Calculated substitution energy and maximum gap near the Fermi level for calcium-doped crystals

Below are the substitution energy and maximum gap near the Fermi level of 6 calcium-doped crystals. All values were calculated with PBE in SIESTA.

```
crystal,crystal structure,defect,substitution energy (eV),max. gap near the Fermi level (eV)
Y4ZrHfO10,Amm2,"Ca-doped, cell of 32 atoms",3.87,4.491
YScN2,P3m1,"Ca-doped, cell of 36 atoms",2.81,0.231
BaSb2O6,P-31m,"Ca-doped, cell of 54 atoms",0.90,2.755
NaHF2,R-3m,"Ca-doped, cell of 32 atoms",0.50,6.411
Sr2TiSnO6,I4/m,"Ca-doped, cell of 40 atoms",0.34,2.740
ZrFe2PbO6,R3,"Ca-doped, cell of 40 atoms",-4.53,0.961
```

In this table, the maximum gap near the Fermi level and the substitution energy show no clear relation. The largest maximum gap near the Fermi level belongs to Ca-doped NaHF2, at 6.411 eV, while Ca-doped YScN2 has the smallest, at 0.231 eV.

The energies listed are for neutral defects, taking the pure elements as the source and sink of atoms.